The table that follows gathers 10 crystals of space group Cmcm together with their formation energy, density and mean nearest-neighbour distance. The values are not measured but calculated, with r2SCAN as implemented in the unnamed code. The mean atomic mass is derived from the formula of each crystal and not from the calculations.

```
crystal	formation energy (eV/atom)	density (g/cm³)	mean nearest-neighbour distance (Å)	mean atomic mass (u)
V3Mo	-0.076	7.49	2.5603	62
Cu2Se	-0.080	6.40	2.3264	69
AlWB	-0.327	10.64	2.1627	74
HfGe	-0.670	11.51	2.6588	126
TaAgS3	-0.821	6.86	2.4933	77
SrTe2O6	-1.618	5.77	1.9988	49
FeCo3Ge	-0.146	8.85	2.4475	61
AgBF4	-2.507	4.03	1.5835	32
Al3CoNiCu	-0.294	5.96	2.4343	44
HfSi2	-0.562	8.02	2.5543	78
```

There is a tendency, though not a strict one, for the mean atomic mass to increase with the density. I note an exception in FeCo3Ge and TaAgS3. Although FeCo3Ge has a higher density (8.85 g/cm³) than TaAgS3 (6.86 g/cm³), its mean atomic mass of 61 u is lower than the 77 u found for TaAgS3. The lower density of TaAgS3 compared with FeCo3Ge comes entirely from the space its atoms occupy. Its volume per atom is 18.629 Å³, whereas that of FeCo3Ge is 11.460 Å³, and this outweighs the heavier atoms of TaAgS3.